Table of electron affinity, ionisation energy and minimum direct gap for films that contain oxygen

revPBE calculations in VASP supply the electron affinity, ionisation energy and minimum direct gap for the 7 films that contain oxygen of this table. The crystal structures were relaxed with PBEsol beforehand.

| crystal | crystal structure | film | electron affinity (eV) | ionisation energy (eV) | minimum direct gap (eV) |
|---|---|---|---|---|---|
| CaLi2SiO4(100) | I-42m | 12.6 Å | 2.647 | 6.732 | 4.1 |
| HfSiO4(010) | Cmmm | 9.8 Å | 5.543 | 6.652 | 1.1 |
| YAlO3(100) | Pnma | 10.7 Å | 2.489 | 6.133 | 3.6 |
| LaTaO4(001) | P2_1/c | 3.8 Å | 1.508 | 5.753 | 4.3 |
| TiO2(010) | Pbcn | 11.0 Å | 4.265 | 6.967 | 2.7 |
| HfSnO4(010) | P2_1/m | 6.9 Å | 3.765 | 6.638 | 2.9 |
| GaInO3(0001) | R-3 | 18.8 Å | 4.186 | 5.998 | 1.8 |

Where the minimum direct gap is larger, the electron affinity is usually smaller. Compared with YAlO3(100), CaLi2SiO4(100) has the larger minimum direct gap (4.1 eV against 3.6 eV) and still the larger electron affinity (2.647 eV against 2.489 eV). LaTaO4(001) has the largest minimum direct gap in the table (4.3 eV). The smallest belongs to HfSiO4(010) (1.1 eV).